### A table of crystals of space group C2/m that contain oxygen: mean nearest-neighbour distance and band gap

Using PBEsol in the unnamed plane-wave code, we calculated the mean nearest-neighbour distance and band gap of 15 crystals of space group C2/m that contain oxygen, and the results are collected in the table below. Mean atomic masses come straight from the formulae rather than from the calculations.

```
crystal       mean nearest-neighbour distance (Å)  band gap (eV)  mean atomic mass (u)
Lu2Pb2O7                                     2.08            1.1                  79.7
Li2AlGaO4                                    1.98            4.8                  21.8
SiGe3O8                                      1.83            2.2                  31.2
Zn2AlGa2InO8                                 1.97            2.2                  38.6
Li5In3O4                                     1.97            0.0                  36.9
Y2ScAu3O6                                    2.06            2.3                  75.8
ZrSnO4                                       2.00            3.3                  45.7
InAg3Bi2O6                                   2.11            1.5                  79.4
SnO2                                         2.00            1.1                  50.2
BaSnP2O8                                     1.68            3.9                  37.2
Sr4MnCuO6                                    2.10            0.0                  47.1
W2S3O3                                       2.00            0.0                  64.0
Na2LiRh3O6                                   2.11            1.2                  38.1
Ga2O3                                        1.87            2.2                  37.5
Mg2As2O7                                     1.76            3.4                  28.2
```

Where the mean atomic mass is higher, the mean nearest-neighbour distance is usually larger as well. The comparison of W2S3O3 with Na2LiRh3O6 goes against the trend. With 64.0 u to 38.1 u, W2S3O3 has the higher mean atomic mass, but with 2.00 Å to 2.11 Å, its mean nearest-neighbour distance is the smaller of the two. The same thing happens with BaSnP2O8 and Li2AlGaO4, whose mean atomic masses are 37.2 u and 21.8 u respectively. Despite the higher mean atomic mass, BaSnP2O8 ends up with a mean nearest-neighbour distance of 1.68 Å, which is smaller than the 1.98 Å of Li2AlGaO4. Whether all of these crystals can be made is a question that calculations of this sort leave open. Some have never existed outside a computer.